Here are 8 crystals of space group P-3m1, with their band gaps as calculated with HSE06@PBE using GPAW. Before these calculations, the crystal structures had been relaxed with PBE. The mean atomic mass is not a result of the calculations. It follows directly from the chemical formula.

```
crystal   band gap (eV)  mean atomic mass (u)
RbAu3Se2           2.31                139.05
MgCd2Br6           3.08                 80.95
MgPb2Br6           3.66                102.01
LaLu2YO6           4.90                 67.38
LuYO3              5.92                 62.37
K2SnF6             7.41                 34.54
Rb2SnF6            7.59                 44.85
Cs2SnF6            7.65                 55.39
```

Where the band gap is larger, the mean atomic mass is mostly lower. The tendency has exceptions, among them Cs2SnF6 and K2SnF6. Although the band gap of Cs2SnF6 is larger, at 7.65 eV against 7.41 eV, its mean atomic mass is higher: 55.39 u against 34.54 u.